### Calculated mean nearest-neighbour distance and density for crystals that contain aluminium

I used SevenNet 0.13.0 with SevenNet-l3i5 to calculate the mean nearest-neighbour distance and density of the 16 crystals that contain aluminium in this table.

| crystal | mean nearest-neighbour distance (Å) | density (g/cm³) |
|---|---|---|
| AlPO4 (P6_3mc) | 1.56 | 1.9 |
| Zn3Al2Si3N8 (Pm) | 1.82 | 4.4 |
| AlF3 (ReO3 type) | 1.82 | 2.9 |
| AlNiBi2O6 (P4/mmm) | 2.05 | 9.1 |
| La3Al2FeO9 (P4/mmm) | 2.07 | 6.5 |
| Sc2AlN3 (Immm) | 2.14 | 4.1 |
| Sc2AlInN4 (Pmm2) | 2.19 | 5.3 |
| Al4Ni3 (C2/m) | 2.39 | 4.8 |
| Al5InAs6 (Pmm2) | 2.50 | 3.9 |
| Al3Ni (R-3m) | 2.55 | 4.0 |
| YAl2Si2 (P-3m1) | 2.60 | 3.3 |
| CaAl2Si2 (P-3m1) | 2.62 | 2.4 |
| AlCuRu2 (I-4m2) | 2.67 | 8.9 |
| Sc2AlAs3 (P-6m2) | 2.72 | 4.6 |
| Al3InSb4 (P-43m) | 2.72 | 4.5 |
| YAlCu (P-62m) | 2.74 | 5.2 |

Of all entries, YAlCu comes out with the largest mean nearest-neighbour distance (2.74 Å). The smallest mean nearest-neighbour distance is that of AlPO4, at 1.56 Å. In this set, knowing the mean nearest-neighbour distance of a crystal tells me little about its density.